### Work function, density of states near the Fermi level and surface energy, films that contain tellurium

9 films that contain tellurium. Columns: work function, density of states near the Fermi level and surface energy. Values calculated with r2SCAN, run in VASP.

| crystal | crystal structure | film | work function (eV) | DOS within 0.2 eV of the Fermi level (states/eV per atom) | surface energy (J/m²) |
|---|---|---|---|---|---|
| Y5AuTe4(001) | I4/m | 9.1 Å | 3.18 | 0.595 | 0.6 |
| Sc5GeTe4(100) | I4/m | 18.2 Å | 3.20 | 0.547 | 0.8 |
| ScTe(11-20) | NiAs type | 10.1 Å | 3.35 | 0.758 | 0.8 |
| In3SbTe2(100) | Immm | 6.5 Å | 4.39 | 0.541 | 0.5 |
| Sb3Te2(11-20) | R-3m | 10.5 Å | 4.79 | 0.384 | 0.4 |
| PtTe(10-10) | NiAs type | 14.6 Å | 4.79 | 0.526 | 0.4 |
| Cd2TeSe(100) | P4/nmm | 6.3 Å | 4.91 | 0.293 | 0.5 |
| Ag4TeSe5(110) | I4/m | 12.3 Å | 4.96 | 0.488 | 0.4 |
| Cd4TeS3(11-20) | R-3m | 9.7 Å | 5.01 | 0.142 | 0.6 |

Cd4TeS3(11-20) has the largest work function in the table, 5.01 eV. Y5AuTe4(001) has the smallest, 3.18 eV. In most rows a higher density of states near the Fermi level goes with a smaller work function. Exception: ScTe(11-20) has the higher density of states near the Fermi level (0.758 states/eV per atom vs 0.595 states/eV per atom for Y5AuTe4(001)), but its work function is larger (3.35 eV vs 3.18 eV). The density of states near the Fermi level of Sc5GeTe4(100) (0.547 states/eV per atom) is close to that of In3SbTe2(100) (0.541 states/eV per atom), but their work function values are 3.20 eV and 4.39 eV.